Below are the band gap, electron affinity and ionisation energy of 11 films that contain potassium, all calculated with HSE06@PBE in GPAW. For the geometries, I used structures relaxed with r2SCAN.

| crystal | crystal structure | film | band gap (eV) | electron affinity (eV) | ionisation energy (eV) |
|---|---|---|---|---|---|
| KClO3(11-20) | R3m | 14.3 Å | 6.7 | 0.759 | 7.4 |
| KCSN(010) | Pbcm | 9.9 Å | 5.3 | 1.350 | 6.7 |
| CsK2I3(001) | – | 12 Å, K at the surface | 4.4 | 1.917 | 6.4 |
| KAgBr2(10-10) | P-3m1 | 7.3 Å | 3.6 | 2.836 | 6.4 |
| KInS2(11-20) | R-3m | 7.8 Å | 3.4 | 2.533 | 5.9 |
| KAuS(100) | Cmcm | 12.5 Å | 3.0 | 2.160 | 5.1 |
| K2Te(111) | antifluorite | 14.3 Å | 2.8 | 1.292 | 4.0 |
| K2S(111) | antifluorite | 4.2 Å | 2.7 | 1.135 | 3.8 |
| K2PtBr6(111) | Fm-3m | 5.8 Å | 2.6 | 4.467 | 7.1 |
| KNaTe(001) | Pnma | 9.2 Å | 2.5 | 1.456 | 4.0 |
| K2PtC2(11-20) | P-3m1 | 5.2 Å | 1.4 | 0.619 | 2.0 |

There is a tendency for a larger band gap to come with a higher ionisation energy. KInS2(11-20) doesn't follow this. Its band gap is larger than that of K2PtBr6(111) (3.4 eV against 2.6 eV), yet its ionisation energy, 5.9 eV, is lower than the 7.1 eV of K2PtBr6(111). Looking at ionisation energy, KClO3(11-20) comes out highest at 7.4 eV and K2PtC2(11-20) lowest at 2.0 eV.